This table gives calculated band gap, effective electron mass and formation energy for 9 crystals that contain lithium. The method is PBEsol, and the program is VASP 6.6.1. The mean atomic mass is not a calculated result. It follows directly from the formula.

| crystal | structure | band gap (eV) | mean atomic mass (u) | electron mass (mₑ) | formation energy (eV/atom) |
|---|---|---|---|---|---|
| Li4SiPCN3 | Amm2 | 1.397 | 14 | 0.597 | -0.360 |
| LiClO3 | Pnma | 4.835 | 18 | 2.298 | -0.785 |
| CaLi2GeO4 | I-42m | 4.215 | 24 | 0.469 | -2.351 |
| RbLiF2 | C2/c | 6.381 | 33 | 0.537 | -2.817 |
| Li2PbF6 | P321 | 3.374 | 37 | 0.926 | -2.406 |
| Li2Ta2CdO7 | I4/mmm | 1.880 | 50 | 0.630 | -2.412 |
| Li2GePbS4 | I-4 | 1.235 | 53 | 0.911 | -0.737 |
| LiGaSe2 | Pna2_1 | 2.154 | 59 | 0.243 | -0.883 |
| NaLiIn2Se4 | C222_1 | 1.462 | 72 | 0.227 | -0.764 |

As a rule, though not without exceptions, a larger band gap goes with a lower formation energy in this table. Compare LiClO3 with Li2Ta2CdO7: a larger band gap for LiClO3 (4.835 eV against 1.880 eV) comes with a higher formation energy (-0.785 eV/atom against -2.412 eV/atom). The largest band gap belongs to RbLiF2 (6.381 eV), the smallest band gap to Li2GePbS4 (1.235 eV).